## Crystals of two elements: Fermi velocity and density of states near the Fermi level

This table holds calculated Fermi velocity and density of states near the Fermi level for 11 crystals of two elements. The method was LDA, and the program FLEUR. Before these calculations, the structures were relaxed with PBE, which is not the method used here.

| crystal | structure | mean Fermi velocity (×10⁵ m/s) | DOS within 0.2 eV of the Fermi level (states/eV per atom) |
|---|---|---|---|
| GePb | zinc blende | 8.2 | 0.21 |
| ZnAl | CsCl type | 17.0 | 0.38 |
| PbBi | P4/mmm | 10.9 | 0.53 |
| VC | rock salt | 4.6 | 0.57 |
| RhBi | NiAs type | 5.9 | 0.67 |
| HfSi2 | I4/mmm | 5.2 | 0.70 |
| LuHg | CsCl type | 5.2 | 0.71 |
| TaMo | Cmmm | 6.6 | 0.71 |
| AlRu | CsCl type | 5.5 | 0.80 |
| Pt2Ru | CdI2 type | 4.1 | 1.32 |
| Co2Si | antifluorite | 2.9 | 1.46 |

The data indicate that a lower density of states near the Fermi level is usually found alongside a higher Fermi velocity. One departure from this concerns TaMo and VC. Although the Fermi velocity of TaMo is higher, at 6.6 ×10⁵ m/s against 4.6 ×10⁵ m/s, its density of states near the Fermi level is higher, at 0.71 states/eV per atom against 0.57 states/eV per atom. The density of states near the Fermi level ranges from 0.21 states/eV per atom for GePb to 1.46 states/eV per atom for Co2Si.